Below you'll find the elastic constant C33, elastic constant C13, lattice parameter a and Debye temperature of 17 crystals with the wurtzite structure. Everything was calculated in the unnamed code at the r2SCAN level.

| crystal | C33 (GPa) | C13 (GPa) | a (Å) | elastic Debye temperature (K) |
|---|---|---|---|---|
| ZnO | 221 | 113.1 | 3.2352 | 399.23 |
| InP | 136 | 36.3 | 4.1692 | 301.66 |
| InN | 228 | 90.8 | 3.5480 | 383.28 |
| CdS | 93 | 44.6 | 4.1642 | 215.86 |
| CdO | 92 | 94.0 | 3.6526 | 203.73 |
| GaN | 401 | 95.0 | 3.1830 | 636.14 |
| AcN | 80 | 69.8 | 4.2878 | 172.46 |
| InSb | 87 | 20.2 | 4.6232 | 198.75 |
| CdTe | 70 | 26.7 | 4.6323 | 158.78 |
| CdSe | 81 | 37.1 | 4.3406 | 179.75 |
| LaN | 81 | 80.5 | 4.1568 | 228.50 |
| GePb | 87 | 22.2 | 4.4714 | 187.85 |
| ZnS | 152 | 44.8 | 3.8060 | 360.50 |
| MgS | 88 | 42.6 | 4.0282 | 376.49 |
| MgO | 122 | 99.4 | 3.2890 | 600.00 |
| WN | 686 | 255.1 | 2.8986 | 327.09 |
| AlN | 385 | 105.0 | 3.1067 | 963.44 |

- The largest lattice parameter a in the table belongs to CdTe, at 4.6323 Å, and the smallest to WN, at 2.8986 Å.
- Elastic constant C13 and lattice parameter a mostly pull in opposite directions in this table.
- One exception is AcN against MgS: AcN has the higher elastic constant C13 (69.8 GPa versus 42.6 GPa), but its lattice parameter a is larger, 4.2878 Å versus 4.0282 Å.
- Averaged over the 3 crystals that contain oxygen, lattice parameter a comes to 3.3923 Å. For all the others it's 3.9583 Å.
- Here's a clean series where only one element changes down the group: CdO 3.6526 Å, CdS 4.1642 Å, CdSe 4.3406 Å, CdTe 4.6323 Å. Lattice parameter a climbs at each step.